## Computed band gaps for crystals of space group C2/m

Using VASP, the band gaps were calculated at the r2SCAN level for 8 crystals of space group C2/m, and the values are summarised in the following table. Structural relaxation had been performed separately, using PBE, before the properties were calculated. The mean atomic mass given in the table is derived from the composition alone and is not a result of the calculations.

```
crystal    mean atomic mass (u)  band gap (eV)
Mg4ZrSiO8                  24.6           3.70
TiGe3O8                    32.8           2.08
Si5Ge                      35.5           0.77
AlInCu2O4                  41.6           1.12
Sc2CoIrO6                  43.7           0.89
InAuSb2                   138.8           0.00
Pt4SiGe                   146.8           0.00
W2Mo                      154.5           0.00
```

The band gap broadly decreases as the mean atomic mass increases across the table. AlInCu2O4 and Si5Ge depart from this pattern: with 41.6 u against 35.5 u, AlInCu2O4 has the higher mean atomic mass, yet its band gap of 1.12 eV is larger than the 0.77 eV found for Si5Ge. The 4 crystals that contain oxygen have a mean band gap of 1.95 eV, compared with 0.19 eV for the remainder.